Density and volume per atom computed for crystals that contain zirconium

For 13 crystals that contain zirconium, the density and volume per atom were calculated at the rev-vdW-DF2 level using VASP. The results are collected in the following table. The mean atomic mass is not a result of the calculations. It follows directly from the chemical formula.

| crystal | structure | density (g/cm³) | mean atomic mass (u) | volume per atom (Å³) |
|---|---|---|---|---|
| ZrMo2O8 | P-3m1 | 3.82 | 37 | 16.2 |
| ZrTi3Se4S4 | P3m1 | 4.40 | 57 | 21.4 |
| ZrSeS | R3m | 4.71 | 67 | 23.8 |
| Zr2Sn3Se5S5 | P3m1 | 4.97 | 73 | 24.4 |
| ZrHfS4 | C2/m | 4.97 | 66 | 22.2 |
| ZrSe3 | P2_1/m | 5.71 | 82 | 23.9 |
| ZrS | rock salt | 5.79 | 62 | 17.7 |
| Zr5Te4Se6 | P3m1 | 5.91 | 96 | 27.0 |
| BaZrO3 | cubic perovskite | 6.14 | 55 | 15.0 |
| ZrHfTe2S2 | P2/m | 6.19 | 98 | 26.3 |
| Zr2WSnSe8 | P3m1 | 6.41 | 93 | 24.1 |
| ZrHfSe4 | P-3m1 | 6.49 | 98 | 25.0 |
| ZrWTe2Se2 | P3m1 | 7.61 | 115 | 25.0 |

Reading down the volume per atom column, the largest value is that of Zr5Te4Se6, 27.0 Å³, and the smallest value is that of BaZrO3, 15.0 Å³. The volume per atom and the mean atomic mass tend to rise together: where the volume per atom is larger, the mean atomic mass is usually higher too. The trend does not hold for every pair. Zr5Te4Se6 has the larger volume per atom (27.0 Å³ against 25.0 Å³), yet its mean atomic mass is lower than that of ZrWTe2Se2 (96 u against 115 u). Averaged over the 8 crystals that contain selenium, the volume per atom is 24.3 Å³, compared with 19.5 Å³ for the remaining crystals. The calculations leave open whether each of these crystals can be made. Some exist only on paper.